## Table of distance to the site's neighbours and change in volume per atom for chlorine-doped crystals

The following table contains the distance to the site's neighbours and change in volume per atom of 13 chlorine-doped crystals. These values were obtained by calculation with GFN1-xTB, run in tblite.

| crystal | crystal structure | defect | mean distance to neighbours (Å) | change in volume (%) |
|---|---|---|---|---|
| InP | rock salt | Cl-doped, cell of 32 atoms | 2.8413 | 1.105 |
| ZrW3S8 | P-6m2 | Cl-doped, cell of 36 atoms | 2.6304 | 0.472 |
| W3MoSe5S3 | P3m1 | Cl-doped, cell of 36 atoms | 2.6701 | -0.009 |
| BP | wurtzite | Cl-doped, cell of 72 atoms | 2.3221 | 1.261 |
| WSeS | R3m | Cl-doped, cell of 36 atoms | 2.5769 | 0.114 |
| WMoSe4 | Pmma | Cl-doped, cell of 24 atoms | 2.7878 | 2.526 |
| BAs | zinc blende | Cl-doped, cell of 54 atoms | 2.3854 | 1.663 |
| W2Se3S | P3m1 | Cl-doped, cell of 24 atoms | 2.5577 | 0.255 |
| TaMo3S8 | P-6m2 | Cl-doped, cell of 36 atoms | 2.7657 | 0.858 |
| AlP | zinc blende | Cl-doped, cell of 54 atoms | 2.7249 | 3.031 |
| RuO2 | Pa-3 | Cl-doped, cell of 24 atoms | 2.2686 | 6.271 |
| MoSeS | C2/m | Cl-doped, cell of 24 atoms | 2.8559 | 2.865 |
| TiN | rock salt | Cl-doped, cell of 32 atoms | 2.3382 | 4.203 |

- Of the crystals in the table, Cl-doped RuO2 had the largest change in volume per atom, at 6.271 %, and Cl-doped W3MoSe5S3 the smallest, at -0.009 %.
- Within this table, the distance to the site's neighbours showed no consistent dependence on the change in volume per atom.
- Averaged over the 6 crystals that contain sulfur, the change in volume per atom was 0.759 %, and over the remaining ones 2.866 %.